We ran PBEsol calculations in GPAW 26.7.0 for 18 crystals that contain barium, and the table shows the resulting density and mean nearest-neighbour distance. Unlike the other columns, the mean atomic mass is worked out from the formula alone.

\begin{tabular}{lrrr}
\hline
crystal & density (g/cm³) & mean nearest-neighbour distance (Å) & mean atomic mass (u) \\
\hline
Ba2CaB2O6 (C2/m) & 4.78 & 1.721 & 39 \\
BaSrTi2O6 (Amm2) & 5.63 & 2.074 & 42 \\
BaTiO3 (P4mm) & 6.07 & 2.092 & 47 \\
Ba3Ti2NbO9 (Cmmm) & 6.36 & 2.160 & 50 \\
BaSrF4 (P4/nmm) & 4.71 & 2.567 & 50 \\
BaSrZr2O6 (Pmm2) & 5.83 & 2.211 & 50 \\
BaSrHfSnO6 (F-43m) & 7.37 & 2.224 & 62 \\
Ba2CeSnO6 (P4/mmm) & 6.69 & 2.273 & 63 \\
Ba2LaCu2BiO7 (Pmm2) & 7.36 & 2.203 & 66 \\
Ba2SrHf3O9 (Cmmm) & 8.07 & 2.240 & 69 \\
BaMgGe (P4/nmm) & 4.64 & 3.033 & 78 \\
BaBr2 (Pnma) & 4.97 & 3.249 & 99 \\
BaAg2Se2 (I4/mmm) & 7.10 & 2.865 & 102 \\
Ba6In2NF (Fm-3m) & 5.41 & 2.930 & 109 \\
BaZrPb2Se7 (Imma) & 5.98 & 2.815 & 109 \\
Ba4Sr (I4/m) & 3.73 & 4.185 & 127 \\
Ba2AuPtAs2 (P-6m2) & 8.63 & 2.827 & 136 \\
BaAu2Sn2 (P4/nmm) & 9.97 & 2.928 & 154 \\
\hline
\end{tabular}

There is a general trend in the table for the mean nearest-neighbour distance to be larger where the mean atomic mass is higher. One exception is Ba2AuPtAs2. Its mean atomic mass is higher than that of BaBr2 (136 u against 99 u), yet its mean nearest-neighbour distance is smaller (2.827 Å against 3.249 Å). At the upper end of the mean nearest-neighbour distance range is Ba4Sr, with 4.185 Å. At the lower end is Ba2CaB2O6, with 1.721 Å.